We used tblite 0.8.0 with GFN1-xTB to calculate the Young's modulus and bulk modulus of 6 crystals of space group Cmmm, and the table summarizes what came out.

```
crystal  Young's modulus (GPa)  bulk modulus (GPa)
Ru3PbO8                  96.50                84.2
NbRu3O8                 165.01               149.6
IrRu3O8                 179.28               172.3
V4C3                    212.64               173.1
ScTi3C4                 284.33               217.5
TaW7                    357.95               281.3
```

- The bulk modulus is highest for TaW7 (281.3 GPa) and lowest for Ru3PbO8 (84.2 GPa).
- Without exception, the crystals stand in the same order whether they are ranked by Young's modulus or by bulk modulus.
- The mean bulk modulus is 135.4 GPa among the 3 crystals that contain oxygen and 224.0 GPa among those that do not.